Here we look at 17 crystals of three elements. Their maximum zone-centre phonon frequency without LO shift, Poisson's ratio and shear modulus were calculated in SevenNet 0.13.0 with SevenNet-l3i5+D3(BJ), and the table below shows the results.

\begin{tabular}{lrrrr}
\hline
crystal & structure & max. phonon at Γ, no LO shift (cm⁻¹) & Poisson's ratio & shear modulus (GPa) \\
\hline
MgTiO3 & C2/m & 851.8 & 0.315 & 65 \\
InBN2 & P-4m2 & 845.1 & 0.293 & 99 \\
Sc4InN5 & R-3m & 689.0 & 0.246 & 122 \\
GePbO4 & Cmmm & 677.1 & 0.309 & 68 \\
Li8GeO6 & R-3 & 653.9 & 0.231 & 67 \\
MgSn3O4 & Pmm2 & 553.9 & 0.256 & 20 \\
WMo3S8 & Pm & 458.0 & 0.291 & 32 \\
Zn2Al2Se5 & P-3m1 & 455.9 & 0.299 & 17 \\
Zn2PBr & P3m1 & 348.4 & 0.350 & 13 \\
Al4BiAs3 & P3m1 & 345.3 & 0.332 & 23 \\
GaIn4P5 & I-4 & 333.4 & 0.260 & 35 \\
Sn4SeS7 & Pm & 331.2 & 0.273 & 18 \\
Pt2SnS6 & P-31m & 318.2 & 0.289 & 21 \\
ZnHg5S6 & Pm & 301.8 & 0.396 & 13 \\
Sn4Se5S3 & Cm & 285.8 & 0.272 & 16 \\
In4Se3S & Pm & 262.5 & 0.318 & 12 \\
GePbBr6 & P312 & 217.0 & 0.375 & 3 \\
\hline
\end{tabular}

Crystals with a higher shear modulus tend to have a higher maximum zone-centre phonon frequency without LO shift as well. Contrary to this tendency, GaIn4P5 has a higher shear modulus than MgSn3O4 (35 GPa against 20 GPa), while its maximum zone-centre phonon frequency without LO shift is lower (333.4 cm⁻¹ against 553.9 cm⁻¹).

If we split the table into the 4 crystals that contain oxygen and the remaining ones, the mean maximum zone-centre phonon frequency without LO shift is 684.2 cm⁻¹ for the first group and 399.4 cm⁻¹ for the second. Of all the crystals here, MgTiO3 has the highest maximum zone-centre phonon frequency without LO shift (851.8 cm⁻¹), while GePbBr6 has the lowest (217.0 cm⁻¹).